**Data on crystals that contain cobalt: degree of spin polarisation near the Fermi level and formation energy**

All degree of spin polarisation near the Fermi level and formation energy values for the 21 crystals that contain cobalt below were calculated in GPAW at the PBEsol level.

| crystal | degree of spin polarisation (%) | formation energy (eV/atom) |
|---|---|---|
| Co3Ni2Pd3 (Pmm2) | 75.98 | 0.065 |
| CoCu3 (Fm-3m) | 75.70 | 0.219 |
| CoCu2 (I4/mmm) | 60.83 | 0.131 |
| FeCo (P2/c) | 59.06 | 0.025 |
| GaFe2Co (Heusler) | 55.50 | −0.057 |
| Fe2CoNi4Pt (Pmm2) | 50.62 | −0.100 |
| Fe3CoPt3 (Cm) | 47.00 | −0.093 |
| FeCo2NiB2 (Cm) | 45.87 | −0.293 |
| FeCo2Pt (P4/mmm) | 44.77 | −0.078 |
| Fe2CoPdB2 (Cm) | 43.28 | −0.173 |
| TiCo3Cu4 (P3m1) | 40.15 | 0.109 |
| CaCoNiBi2 (I-4m2) | 39.78 | −0.095 |
| MnCoNi5Pd (Pmm2) | 31.93 | 0.016 |
| CoAgMo6 (Pm-3) | 21.25 | 0.230 |
| Co3W3SiGe2 (P-62m) | 19.11 | −0.117 |
| CoNi2Ru3Si3 (I-4m2) | 17.60 | 0.012 |
| Co2Rh (C2/m) | 16.04 | 0.076 |
| Fe3Co5 (P3m1) | 10.95 | 0.052 |
| AlCo4Mo (F-43m) | 10.06 | −0.089 |
| MnCoPt6 (Pmm2) | 8.41 | −0.092 |
| CoRu (Cm) | 0.18 | 0.157 |

No consistent pattern links the formation energy to the degree of spin polarisation near the Fermi level among the crystals listed. At one end of the range stands CoAgMo6, whose formation energy of 0.230 eV/atom is the highest in the table, and at the other end FeCo2NiB2, with −0.293 eV/atom.